**Results of a calculation of band gaps for crystals of space group P2_1/m that contain tin**

In a series of GPAW calculations with PBE, the band gaps were determined for 7 crystals of space group P2_1/m that contain tin, and the table summarizes the outcome. The crystal structures were taken from an earlier relaxation with PBEsol. Unlike the other columns, the mean atomic mass was not calculated but derived from the formula of each crystal.

```
crystal,band gap (eV),mean atomic mass (u)
SrSnO2,1.80,59.58
MgSnO2,1.76,43.75
MgSn3O4,0.43,55.55
Si2GeSn,0.18,61.88
Hf2SiSn,0.00,125.94
Ni6MoSn,0.00,70.85
CuAg2Sn,0.00,99.50
```

The band gap and the mean atomic mass broadly move in opposite directions, so that crystals whose band gap is larger usually have a lower mean atomic mass. One pair that departs from this trend is SrSnO2 and MgSnO2. Although the band gap of SrSnO2 is larger (1.80 eV compared with 1.76 eV), its mean atomic mass of 59.58 u is higher than the 43.75 u found for MgSnO2. The mean band gap amounts to 1.33 eV among the 3 crystals that contain oxygen and to 0.04 eV among the remaining ones.